A table of surface energy and work function for films with (11-20) faces

Here we look at 12 films with (11-20) faces. For each one, the table gives the surface energy and work function as calculated with AM05 using SIESTA 5.4.2.

```
crystal	crystal structure	film	surface energy (J/m²)	work function (eV)
RbLi4La(11-20)	P6/mmm	7.8 Å	0.354	1.900
AlCoRh(11-20)	P3m1	4.0 Å	2.417	3.984
InCu2Sb(11-20)	P-6m2	6.3 Å	1.036	4.445
TiRh(11-20)	R-3m	5.9 Å	2.094	3.362
CaMg(11-20)	R-3m	11.1 Å	0.685	1.754
LiVO2(11-20)	R-3m	4.1 Å	1.526	2.834
Na3N(11-20)	P6/mmm	8.9 Å	0.346	1.491
SbAs(11-20)	R3m	4.0 Å	0.300	4.282
Cd2NF(11-20)	R-3m	5.2 Å	1.179	4.260
ZrHf(11-20)	WC type	9.5 Å	2.051	2.547
NiRu2(11-20)	P-3m1	5.3 Å	3.157	4.171
Mg2PtSn(11-20)	P6_3/mmc	11.5 Å	0.977	3.817
```

The largest work function belongs to InCu2Sb(11-20), at 4.445 eV. At the other end sits Na3N(11-20), whose work function of 1.491 eV is the smallest in the table. Next, look at work function against surface energy. Here the values do not follow any clear pattern.